Ionisation energy and band gap computed for films that contain potassium

We collect here the ionisation energy and band gap of 9 films that contain potassium. Each value was computed with HSE06@PBE using GPAW. The crystal structures were relaxed beforehand with r2SCAN.

\begin{tabular}{lrrrr}
\hline
crystal & crystal structure & film & ionisation energy (eV) & band gap (eV) \\
\hline
KAsF6(11-20) & R-3 & 7.4 Å & 11.4 & 8.1 \\
KBrO3(11-20) & R3m & 8.9 Å & 7.6 & 5.7 \\
KCSN(010) & Pbcm & 6.6 Å & 6.9 & 5.5 \\
K2S(111) & antifluorite & 17.0 Å & 3.9 & 3.0 \\
KAuS(100) & Cmcm & 9.4 Å & 4.9 & 2.9 \\
KNaTe(001) & Pnma & 18.5 Å & 4.0 & 2.6 \\
RbKS3(100) & Cmc2\_1 & 14.7 Å & 5.3 & 2.4 \\
K2PtBr6(111) & Fm-3m & 11.5 Å & 7.0 & 2.3 \\
KAlMo2O8(10-10) & P-3m1 & 9.7 Å & 7.6 & 2.1 \\
\hline
\end{tabular}

The ionisation energy and the band gap do not appear to be related in any clear way in these data. The band gap ranges from 2.1 eV for KAlMo2O8(10-10) to 8.1 eV for KAsF6(11-20).